For 9 crystals of space group P3m1 that contain antimony, the table gives the lattice parameter a, density and formation energy. The values come from calculations with SevenNet-0+D3(BJ), carried out in SevenNet 0.13.0. No calculation enters the mean atomic mass. It is derived from the formula of each crystal.

| crystal | a (Å) | mean atomic mass (u) | density (g/cm³) | formation energy (eV/atom) |
|---|---|---|---|---|
| Bi5SbTe6 | 4.3845 | 161 | 8.05 | −0.194 |
| Bi5SbTe5Se4 | 4.2417 | 141 | 7.61 | −0.304 |
| AlGa3In2Sb6 | 4.4193 | 100 | 5.37 | −0.061 |
| AlGa3Sb2As2 | 4.1320 | 79 | 5.12 | −0.203 |
| AlGa2InSbAs3 | 4.1392 | 78 | 5.10 | −0.220 |
| AlGa2Sb3 | 4.3433 | 89 | 5.08 | −0.090 |
| AlGaSbAs | 4.1505 | 73 | 4.75 | −0.215 |
| LiSbO2 | 3.8761 | 40 | 4.65 | −1.474 |
| Al3SbAs2 | 4.0940 | 59 | 3.94 | −0.295 |

The mean atomic mass broadly follows the lattice parameter a. Compare AlGaSbAs with AlGa3Sb2As2. The lattice parameter a is 4.1505 Å for AlGaSbAs and 4.1320 Å for AlGa3Sb2As2. The mean atomic mass, however, is 73 u for AlGaSbAs and 79 u for AlGa3Sb2As2, so it is lower for AlGaSbAs.